**Change in volume per atom, density of states near the Fermi level and distance to the site's neighbours across niobium-doped crystals**

The table below lists change in volume per atom, density of states near the Fermi level and distance to the site's neighbours for 9 niobium-doped crystals. These are calculated values, obtained with PBEsol using GPAW 26.7.0.

```
crystal   crystal structure                      defect  change in volume (%)  DOS within 0.4 eV of the Fermi level (states/eV per atom)  mean distance to neighbours (Å)
TaRu                   R-3m  Nb-doped, cell of 32 atoms                  -0.1                                                        1.1                             2.82
Ta3SiGe5                 C2  Nb-doped, cell of 27 atoms                   0.0                                                        0.3                             2.76
ZrSi2                  Cmcm  Nb-doped, cell of 30 atoms                  -1.1                                                        0.3                             2.75
ZrTi3Si8                 Cm  Nb-doped, cell of 24 atoms                   0.5                                                        0.3                             2.69
TaSiAs               P4/nmm  Nb-doped, cell of 24 atoms                   0.0                                                        0.2                             2.68
MoSiGe                 I4mm  Nb-doped, cell of 27 atoms                   0.9                                                        0.2                             2.67
TaCo6W               P4/mmm  Nb-doped, cell of 32 atoms                   0.4                                                        0.9                             2.53
Ta3WC2                 P3m1  Nb-doped, cell of 24 atoms                   0.0                                                        0.3                             2.17
VC                rock salt  Nb-doped, cell of 32 atoms                   1.8                                                        0.5                             2.13
```

Nb-doped VC has the largest change in volume per atom, at 1.8 %, while Nb-doped ZrSi2 has the smallest, at -1.1 %. If you compare changes in volume per atom and distances to the site's neighbours, the crystals with the larger changes in volume per atom mostly have the smaller distances to the site's neighbours. Nb-doped ZrTi3Si8 goes against this. Its change in volume per atom is larger than that of Nb-doped Ta3WC2 (0.5 % against 0.0 %), yet its distance to the site's neighbours is larger (2.69 Å against 2.17 Å).